Calculated density, mean nearest-neighbour distance and formation energy of crystals that contain tin

Below you'll find the density, mean nearest-neighbour distance and formation energy of 9 crystals that contain tin. Everything was calculated in VASP at the PBEsol level. Unlike the other columns, the mean atomic mass needs no calculation. The formula gives it.

```
crystal              density (g/cm³)  mean nearest-neighbour distance (Å)  formation energy (eV/atom)  mean atomic mass (u)
Si3Ge3Sn2C2 (R3m)                4.9                               2.1986                      0.4724                  56.4
SiSnPb2As4 (I-4)                 6.8                               2.5420                      0.0870                 107.6
Ge7Sn (Pmn2_1)                   5.4                               2.4787                      0.0475                  78.4
CuAuSn (R-3m)                   11.2                               2.5794                     -0.0364                 126.4
In2Au4PdSn (Pmm2)               13.3                               2.7511                     -0.1462                 155.3
LiSn2As2 (R-3m)                  5.7                               2.7140                     -0.2640                  78.8
CdCu2SnSe2S2 (Amm2)              5.4                               2.3682                     -0.3844                  72.5
Cd4SiSnO8 (C2/m)                 6.6                               1.9750                     -1.5340                  51.7
ZrSnO4 (C2)                      3.0                               1.9444                     -2.2617                  45.7
```

Which crystal has the largest mean nearest-neighbour distance? It is In2Au4PdSn, at 2.7511 Å. The smallest belongs to ZrSnO4, at 1.9444 Å. The mean atomic mass and the mean nearest-neighbour distance tend to rise together in this table. A crystal with a higher mean atomic mass will most often have a larger mean nearest-neighbour distance. A few may break the pattern. The trend does not hold for every pair. Compare SiSnPb2As4 with LiSn2As2. The mean atomic mass of SiSnPb2As4 is 107.6 u, that of LiSn2As2 is 78.8 u. But the mean nearest-neighbour distance of SiSnPb2As4 is smaller, at 2.5420 Å against 2.7140 Å.